### Calculated band gap and effective electron mass of crystals of space group Pmn2_1

This table gives the band gap and effective electron mass of 6 crystals of space group Pmn2_1 as calculated with PBE in GPAW. Before these calculations, the crystal structures had been relaxed with PBEsol. The mean atomic mass in the table is not a calculated result but follows directly from the formula.

```
crystal  mean atomic mass (u)  band gap (eV)  electron mass (mₑ)
AlHO2                   15.00          6.147                 0.4
TiSiO4                  23.32          1.705                 1.2
GaHO2                   25.68          3.461                 0.3
LiCuCl2                 35.35          1.707                 0.4
InHO2                   36.96          2.141                 0.2
LiCuBr2                 57.57          1.512                 0.3
```

Crystals with a higher mean atomic mass tend to have a smaller effective electron mass. The mean atomic mass of TiSiO4 is higher than that of AlHO2, 23.32 u compared with 15.00 u, and still its effective electron mass is larger: 1.2 mₑ for TiSiO4, 0.4 mₑ for AlHO2.